### Calculated surface energy and work function for films with (100) faces

This table reports calculated surface energy and work function for 12 films with (100) faces. The calculations used PBEsol in VASP 6.6.1.

```
crystal       crystal structure    film  surface energy (J/m²)  work function (eV)
Ti2SiGe(100)               C2/m   6.5 Å                    1.2                3.70
TiIrSi2(100)             P2_1/m   9.2 Å                    1.2                4.07
Sn(100)                I4_1/amd  11.7 Å                    0.5                4.07
TiVSi2(100)                Immm   6.8 Å                    2.0                4.07
ZnGa4Ni(100)               C2/m  10.0 Å                    0.9                4.30
WMoN2(100)                 Imm2   8.5 Å                    2.1                4.49
Ni3Sn2(100)                Pnma  10.6 Å                    1.6                4.59
ZrVP(100)                  Pnma   6.6 Å                    2.6                4.60
Al2NiPt(100)             Pmn2_1   8.2 Å                    1.8                4.81
W2MoSi6(100)               C2/m  11.8 Å                    2.8                4.82
CoNiSi2(100)               P2_1   8.8 Å                    2.3                5.03
VIr3(100)                I4/mmm   3.8 Å                    3.3                5.10
```

With 3.3 J/m², VIr3(100) shows the highest surface energy of the crystals listed, whereas Sn(100) shows the lowest surface energy, 0.5 J/m². In most cases, the surface energy is higher where the work function is larger. Comparing Sn(100) with Ti2SiGe(100) gives a counterexample. The work function of Sn(100) (4.07 eV) exceeds that of Ti2SiGe(100) (3.70 eV), while the surface energy of Sn(100) (0.5 J/m²) is lower than that of Ti2SiGe(100) (1.2 J/m²).